Density and volume per atom, crystals of space group P-3m1 that contain nitrogen

Density and volume per atom were calculated for 10 crystals of space group P-3m1 that contain nitrogen with PBE in VASP and are collected below. Mean atomic mass: taken from the formula, not computed.

```
crystal   density (g/cm³)  mean atomic mass (u)  volume per atom (Å³)
Al2B2N               3.28                 17.92                   9.1
Al2N                 2.76                 22.66                  13.7
V2AlN3               5.41                 28.48                   8.8
Mg4Ge3N              3.85                 41.14                  17.7
Ga3PN2               6.09                 44.69                  12.2
Ca2Ge2N              3.86                 47.88                  20.6
YNbN2                6.82                 52.46                  12.8
Ca3Sn3N2             4.66                 63.05                  22.5
La2LuN3              8.11                 82.47                  16.9
Cs3TlN2              3.77                105.19                  46.3
```

In most rows a higher mean atomic mass goes with a larger volume per atom. YNbN2 vs Mg4Ge3N: the mean atomic mass of YNbN2 is higher (52.46 u vs 41.14 u), its volume per atom smaller (12.8 Å³ vs 17.7 Å³). Contrary to the trend.